## Crystals that contain zirconium, calculated band gap and effective electron mass

This page collects calculated band gap and effective electron mass for 15 crystals that contain zirconium. The calculations used AM05 in VASP. Before these calculations, all structures had been relaxed with PBE.

<table>
<tr><th>crystal</th><th>band gap (eV)</th><th>electron mass (mₑ)</th></tr>
<tr><td>ZrSi2O6 (C222)</td><td>5.176</td><td>0.7</td></tr>
<tr><td>ZrO2 (P2_1/c)</td><td>3.591</td><td>1.6</td></tr>
<tr><td>ZrGeO4 (P4/nbm)</td><td>3.446</td><td>1.0</td></tr>
<tr><td>Zr2HfO6 (P-3m1)</td><td>3.328</td><td>0.9</td></tr>
<tr><td>Sr3ZrSn2O9 (P-3m1)</td><td>2.788</td><td>0.3</td></tr>
<tr><td>Ba2ZrHfSO5 (Imma)</td><td>2.407</td><td>0.5</td></tr>
<tr><td>Zr2Sn3O10 (Cmmm)</td><td>2.173</td><td>0.4</td></tr>
<tr><td>ZrGe3Sn2O9 (P-3m1)</td><td>2.023</td><td>0.5</td></tr>
<tr><td>Zr2HfSiO8 (Pmm2)</td><td>1.650</td><td>0.4</td></tr>
<tr><td>ZrTi2Pb3O9 (P4/mmm)</td><td>1.578</td><td>0.7</td></tr>
<tr><td>BaZrAg2Te4 (Cmm2)</td><td>1.301</td><td>0.5</td></tr>
<tr><td>ZrSi3Ge2N8 (C2/m)</td><td>1.109</td><td>0.3</td></tr>
<tr><td>ZrGeO4 (P-4m2)</td><td>0.979</td><td>0.3</td></tr>
<tr><td>ZrSn3S8 (R-3m)</td><td>0.607</td><td>0.5</td></tr>
<tr><td>Ba4Zr2Hf2S11O (I4/mmm)</td><td>0.555</td><td>0.2</td></tr>
</table>

The largest band gap in the table belongs to ZrSi2O6, at 5.176 eV. The smallest belongs to Ba4Zr2Hf2S11O, at 0.555 eV. On the whole, the effective electron mass is larger in crystals whose band gap is larger. An example against the trend: Sr3ZrSn2O9 has a band gap of 2.788 eV, BaZrAg2Te4 one of 1.301 eV. The effective electron mass of Sr3ZrSn2O9 is 0.3 mₑ, which is smaller than 0.5 mₑ for BaZrAg2Te4. Another exception is Ba2ZrHfSO5 compared with ZrTi2Pb3O9. The larger band gap belongs to Ba2ZrHfSO5, with 2.407 eV versus 1.578 eV for ZrTi2Pb3O9. The effective electron mass of Ba2ZrHfSO5 is still smaller, at 0.5 mₑ versus 0.7 mₑ for ZrTi2Pb3O9.